The table below lists the Poisson's ratio and lattice parameter c of 10 crystals of space group P-3m1 that contain nitrogen, as calculated with PBE in Quantum ESPRESSO.

| crystal | Poisson's ratio | c (Å) |
|---|---|---|
| YAl2N3 | 0.253 | 7.554 |
| Sc2AlN3 | 0.222 | 7.545 |
| Li2ZrN2 | 0.165 | 5.467 |
| Zr2HfN3 | 0.248 | 7.944 |
| SrZn2N2 | 0.223 | 6.266 |
| YGa2N3 | 0.321 | 7.642 |
| Li2HfN2 | 0.159 | 5.464 |
| Sc2InN3 | 0.246 | 7.857 |
| AlIn2N3 | 0.260 | 7.867 |
| Sc2GaN3 | 0.280 | 7.576 |

Of the crystals listed, YGa2N3 has the highest Poisson's ratio, 0.321, and Li2HfN2 has the lowest Poisson's ratio, 0.159. A broad positive relation between lattice parameter c and Poisson's ratio is observed: a larger lattice parameter c mostly goes with a higher Poisson's ratio. A counterexample is Zr2HfN3, whose lattice parameter c (7.944 Å) is larger than that of YGa2N3 (7.642 Å) but whose Poisson's ratio (0.248) is lower than the value for YGa2N3 (0.321). A further exception is found for Sc2InN3 and YAl2N3: Sc2InN3 has the larger lattice parameter c (7.857 Å against 7.554 Å), yet its Poisson's ratio is lower than that of YAl2N3 (0.246 against 0.253). The lattice parameter c hardly distinguishes Sc2AlN3 from YGa2N3, at 7.545 Å and 7.642 Å, whereas their Poisson's ratios differ markedly, 0.222 against 0.321.